Listed are 17 films that contain tellurium and their electron affinity and minimum direct gap. The calculations used r2SCAN and were carried out in VASP 6.6.1. The crystal structures were relaxed beforehand with PBE.

| crystal | crystal structure | film | electron affinity (eV) | minimum direct gap (eV) |
|---|---|---|---|---|
| InTe(100) | I4/mcm | 12.9 Å | 4.6 | 0.58 |
| Pd2TeSe3(100) | P2_1 | 18.2 Å | 4.3 | 0.65 |
| HfGeTe4(110) | Cmc2_1 | 11.5 Å | 4.3 | 0.70 |
| GaInTe2(11-20) | R-3m | 4.3 Å | 4.7 | 0.82 |
| GeTe(11-20) | R3m | 8.5 Å | 4.1 | 0.97 |
| Bi2TeO2(101) | I4/mmm | 11.5 Å | 3.3 | 1.02 |
| AgInTe2(100) | P-42_1m | 14.7 Å | 4.2 | 1.12 |
| PbTe(001) | rock salt | 16.4 Å | 3.6 | 1.17 |
| Y2Te2O(11-20) | P-6m2 | 8.0 Å | 3.2 | 1.30 |
| Ge2TeS(010) | Cm | 4.0 Å | 4.0 | 1.48 |
| BaTe(110) | rock salt | 22.6 Å | 2.5 | 1.63 |
| Cd2TeSe(11-20) | P3m1 | 9.1 Å | 4.0 | 1.84 |
| Pb3TeSeS(11-20) | P3m1 | 4.4 Å | 3.2 | 1.88 |
| Pb5TeS4(010) | C2/m | 4.3 Å | 3.1 | 1.90 |
| MgPbTeSe(11-20) | R3m | 8.5 Å | 3.4 | 2.11 |
| Na2Te(010) | Pnma | 9.6 Å | 2.2 | 2.20 |
| Rb2TeCl6(111) | Fm-3m | 6.1 Å | 3.4 | 3.24 |

As a rule here, the electron affinity is smaller in crystals whose minimum direct gap is larger. Compare Rb2TeCl6(111) with BaTe(110). With 3.24 eV against 1.63 eV, Rb2TeCl6(111) has the larger minimum direct gap. Its electron affinity, however, is larger, at 3.4 eV against 2.5 eV. Cd2TeSe(11-20) and Bi2TeO2(101) form a further exception. For Cd2TeSe(11-20) the minimum direct gap is 1.84 eV and for Bi2TeO2(101) it is 1.02 eV, so Cd2TeSe(11-20) has the larger minimum direct gap. Even so, the electron affinity of Cd2TeSe(11-20), 4.0 eV, is larger than that of Bi2TeO2(101), 3.3 eV.